### Computed volume per atom, density of states near the Fermi level and formation energy of crystals that contain platinum

The following table holds the volume per atom, density of states near the Fermi level and formation energy of 8 crystals that contain platinum. All values come from calculations with LDA in VASP 6.6.1.

| crystal | volume per atom (Å³) | DOS within 0.2 eV of the Fermi level (states/eV per atom) | formation energy (eV/atom) |
|---|---|---|---|
| Co2PtSi6 (P-3m1) | 13.4 | 0.248 | -0.58 |
| V2NiPtSi4 (Pm) | 13.6 | 0.469 | -0.41 |
| NiPtRuSi6 (P3m1) | 14.4 | 0.259 | -0.44 |
| Nb2PtSi2 (Immm) | 15.0 | 0.354 | -0.77 |
| PtMo3 (Pm-3n) | 15.0 | 0.998 | -0.14 |
| PtS (rock salt) | 15.2 | 0.463 | -0.14 |
| LaHfPt2 (Amm2) | 20.6 | 0.618 | -0.98 |
| InPtPb (Imma) | 21.5 | 0.268 | -0.24 |

In this table the density of states near the Fermi level and the formation energy show no clear relation.